### Calculated ionisation energy and minimum direct gap for films with (0001) faces that contain silicon

Using GPAW and the PBE method, we computed the ionisation energy and minimum direct gap for 12 films with (0001) faces that contain silicon, and the table gathers them in one place.

<table>
<tr><th>crystal</th><th>crystal structure</th><th>film</th><th>ionisation energy (eV)</th><th>minimum direct gap (eV)</th></tr>
<tr><td>Si15As2N18(0001)</td><td>–</td><td>7 Å, As at the surface</td><td>5.3</td><td>1.3</td></tr>
<tr><td>Si15Sb2N18(0001)</td><td>–</td><td>7 Å, Sb at the surface</td><td>5.2</td><td>1.5</td></tr>
<tr><td>Si(0001)</td><td>P6_3/mmc</td><td>15.9 Å, H-capped</td><td>4.5</td><td>1.2</td></tr>
<tr><td>MgSiO3(0001)</td><td>R-3</td><td>9.1 Å</td><td>5.1</td><td>4.2</td></tr>
<tr><td>Si5Se2O8(0001)</td><td>–</td><td>9 Å, Se at the surface</td><td>6.4</td><td>2.4</td></tr>
<tr><td>Si5S2O8(0001)</td><td>–</td><td>9 Å, S at the surface</td><td>7.1</td><td>2.9</td></tr>
<tr><td>Si2SO3(0001)</td><td>–</td><td>7 Å, S at the surface</td><td>7.1</td><td>2.8</td></tr>
<tr><td>Si15P2N18(0001)</td><td>–</td><td>7 Å, P at the surface</td><td>5.8</td><td>1.7</td></tr>
<tr><td>SiO2(0001)</td><td>P3_221</td><td>14.7 Å</td><td>8.4</td><td>3.7</td></tr>
<tr><td>Si3N4(0001)</td><td>–</td><td>7 Å, N at the surface</td><td>5.8</td><td>1.9</td></tr>
<tr><td>Si2SeO3(0001)</td><td>–</td><td>7 Å, Se at the surface</td><td>6.4</td><td>2.4</td></tr>
<tr><td>SiGe(0001)</td><td>R-3m</td><td>12.9 Å, H-capped</td><td>4.6</td><td>1.0</td></tr>
</table>

The minimum direct gap ranges from 1.0 eV for SiGe(0001) up to 4.2 eV for MgSiO3(0001). The ionisation energy and the minimum direct gap are broadly linked, in that crystals with a higher ionisation energy mostly show a larger minimum direct gap. Compare Si5Se2O8(0001) and MgSiO3(0001): the ionisation energy is higher for Si5Se2O8(0001) (6.4 eV, against 5.1 eV), while the minimum direct gap is smaller (2.4 eV, against 4.2 eV). The 6 crystals that contain oxygen have a mean minimum direct gap of 3.1 eV, while the rest average 1.4 eV.